Using VASP 6.6.1 at the PBEsol level, I obtained the mean nearest-neighbour distance and linear thermal expansion coefficient at 300 K of 11 crystals that contain niobium, as listed below. I did not calculate the mean atomic mass. It is fixed by the chemical formula alone.

```
crystal     structure  mean atomic mass (u)  mean nearest-neighbour distance (Å)  linear thermal expansion at 300 K (×10⁻⁶/K)
NbAlO4           C2/c                 30.65                                1.854                                         9.37
YNbO4            C2/c                 40.97                                1.952                                         8.10
Nb2AsP3            Cm                 58.94                                2.492                                         5.71
Nb3VFe4Sb4      P-43m                 86.67                                2.525                                         6.82
NbAlFe2       Heusler                 57.89                                2.532                                         6.65
NbGaNi2       Heusler                 70.00                                2.558                                        13.39
TaNbNi2        P4/mmm                 97.81                                2.675                                         9.18
Nb6SnPb          Pm-3                110.42                                2.676                                         7.91
TiNbRu6        P4/mmm                 93.40                                2.692                                         8.58
NbV         CsCl type                 71.92                                2.707                                         7.91
Nb3V            Fm-3m                 82.42                                2.772                                         7.73
```

In this table NbGaNi2 has the largest linear thermal expansion coefficient at 300 K, 13.39 ×10⁻⁶/K, and Nb2AsP3 the smallest, 5.71 ×10⁻⁶/K. Knowing the linear thermal expansion coefficient at 300 K of a crystal in this table tells me little about its mean nearest-neighbour distance.